For 10 crystals of two elements, we calculate the mean nearest-neighbour distance and formation energy with AM05, running the calculations in SIESTA 5.4.2, and collect the results in the table below. One column, the mean atomic mass, stands apart: the formula determines it, not the calculations.

| crystal | structure | mean nearest-neighbour distance (Å) | mean atomic mass (u) | formation energy (eV/atom) |
|---|---|---|---|---|
| Al3Cu | I4/mmm | 2.7441 | 36.1 | -0.0381 |
| WMo3 | P2/m | 2.7142 | 117.9 | -0.0053 |
| AlGa4 | P4/nbm | 2.6438 | 61.2 | 0.0465 |
| CoTe2 | CdI2 type | 2.5389 | 104.7 | -0.0975 |
| VSi | Cmmm | 2.4660 | 39.5 | -0.4422 |
| CoSi | CsCl type | 2.3824 | 43.5 | -0.5749 |
| Nb2S5 | Pmmn | 2.2555 | 49.4 | -0.7349 |
| AlN | zinc blende | 1.8977 | 20.5 | -1.4750 |
| Nb2O5 | C2/m | 1.8662 | 38.0 | -2.6782 |
| Si3N4 | Fd-3m | 1.8111 | 20.0 | -1.2326 |

No crystal here has a formation energy above that of AlGa4, 0.0465 eV/atom, and none falls below that of Nb2O5, -2.6782 eV/atom. Where the formation energy is higher, the mean nearest-neighbour distance tends to be larger too. With a formation energy of 0.0465 eV/atom, AlGa4 outranks Al3Cu at -0.0381 eV/atom. Its mean nearest-neighbour distance, however, comes out smaller: 2.6438 Å for AlGa4 against 2.7441 Å for Al3Cu.